Computed mean nearest-neighbour distance and longitudinal speed of sound for crystals that contain silicon

The table lists mean nearest-neighbour distance and longitudinal speed of sound for 11 crystals that contain silicon. We compute all values with PET-OMAD-S in UPET 0.3.1.

| crystal | mean nearest-neighbour distance (Å) | longitudinal speed of sound (km/s) |
|---|---|---|
| ZnSiN2 (R3m) | 1.7806 | 7.938 |
| In2Si2O7 (C2/m) | 1.7235 | 6.931 |
| Si3SnO8 (Immm) | 1.8032 | 9.371 |
| Ta12Si2GeSn (Fm-3) | 2.6230 | 4.471 |
| Hf2SiC (R-3m) | 2.3965 | 4.899 |
| Si3GeO8 (Immm) | 1.7792 | 10.376 |
| Li2HgSiSe4 (Ama2) | 2.3763 | 3.217 |
| Si4GeC (P-1) | 1.9955 | 7.788 |
| SiSn (rock salt) | 2.7873 | 4.442 |
| SnSiO4 (I4_1/a) | 1.7348 | 6.996 |
| SiSn (wurtzite) | 2.5910 | 4.623 |

For the longitudinal speed of sound, Si3GeO8 leads the table with 10.376 km/s, and Li2HgSiSe4 comes last with 3.217 km/s. We see a general tendency for a higher longitudinal speed of sound to go with a smaller mean nearest-neighbour distance. Not every pair follows the pattern. For Si3SnO8 and In2Si2O7, the longitudinal speeds of sound are 9.371 km/s and 6.931 km/s, so Si3SnO8 has the higher longitudinal speed of sound, yet the mean nearest-neighbour distances are 1.8032 Å and 1.7235 Å, and the mean nearest-neighbour distance of Si3SnO8 is the larger one. For the 4 entries that contain oxygen, the mean longitudinal speed of sound comes to 8.418 km/s. The other entries give 5.340 km/s.